**Table of bulk modulus and elastic constant C11 for crystals of space group P-4m2**

For 13 crystals of space group P-4m2, the bulk modulus and elastic constant C11 were calculated with MACE-MPA-0 using MACE, and the results are given below.

\begin{tabular}{lrr}
\hline
crystal & bulk modulus (GPa) & C11 (GPa) \\
\hline
Ga2Fe3Mo3C2 & 229.6 & 404.10 \\
TiIr2Mo5 & 237.1 & 386.72 \\
Fe3Co2Pt7 & 238.5 & 334.94 \\
TiFe2Co2Ni7 & 201.1 & 289.39 \\
Mn2Au3Ir3 & 183.9 & 244.72 \\
Mn2Ni3Au3 & 147.7 & 183.16 \\
Ga2AsP & 76.1 & 136.66 \\
Zr2GaBiTe2 & 80.2 & 119.43 \\
RbMgScN2 & 47.3 & 114.49 \\
GeSn2C & 77.6 & 113.68 \\
Mg2CdP2 & 62.2 & 112.49 \\
Cd2SeO & 57.0 & 93.04 \\
Na2MnCoAs2 & 30.6 & 80.47 \\
\hline
\end{tabular}

In general, a higher elastic constant C11 goes with a higher bulk modulus in this table, although the relation does not hold for every pair. One deviation is found for Ga2Fe3Mo3C2 and Fe3Co2Pt7. The elastic constant C11 is 404.10 GPa for Ga2Fe3Mo3C2 and 334.94 GPa for Fe3Co2Pt7, while the bulk modulus is 229.6 GPa and 238.5 GPa, so the bulk modulus of Ga2Fe3Mo3C2 is lower despite its higher elastic constant C11.